Films with (100) faces that contain arsenic: surface energy, work function and mean nearest-neighbour distance

For 14 films with (100) faces that contain arsenic, we calculated the surface energy, work function and mean nearest-neighbour distance with r2SCAN in VASP, and the results are listed in the table.

| crystal | crystal structure | film | surface energy (J/m²) | work function (eV) | mean nearest-neighbour distance (Å) |
|---|---|---|---|---|---|
| B3Sb2As(100) | Imm2 | 5.4 Å | 1.331 | 5.4 | 2.1187 |
| NiAs2(100) | Pnnm | 11.8 Å | 1.324 | 4.8 | 2.3049 |
| Cu2As(100) | P4/nmm | 7.5 Å | 0.938 | 4.9 | 2.4063 |
| PdPtAs4(100) | P-1 | 12.6 Å | 1.367 | 4.9 | 2.4224 |
| NbAsP(100) | C2/m | 11.9 Å | 2.211 | 3.7 | 2.4458 |
| SrCu2As2(100) | I4/mmm | 8.3 Å | 0.843 | 3.5 | 2.5268 |
| YCuAs2(100) | P4/nmm | 7.7 Å | 1.133 | 4.0 | 2.5332 |
| MoAs2(100) | C2/m | 3.9 Å | 1.212 | 4.5 | 2.5370 |
| TaAsP(100) | C2/m | 12.0 Å | 1.666 | 4.8 | 2.5465 |
| In3AsP2(100) | I4/mmm | 3.9 Å | 0.498 | 4.7 | 2.5567 |
| TaAs(100) | I4_1md | 5.2 Å | 2.454 | 4.7 | 2.5654 |
| CaPd2As2(100) | I4/mmm | 8.6 Å | 0.877 | 4.1 | 2.5790 |
| TaAs2(100) | C2/m | 4.1 Å | 1.126 | 5.2 | 2.5950 |
| NbAs2(100) | C2/m | 12.2 Å | 1.549 | 4.9 | 2.6210 |

If you look for a link between work function and mean nearest-neighbour distance in these data, you will not find a clear one. The mean nearest-neighbour distance runs from 2.1187 Å for B3Sb2As(100) up to 2.6210 Å for NbAs2(100).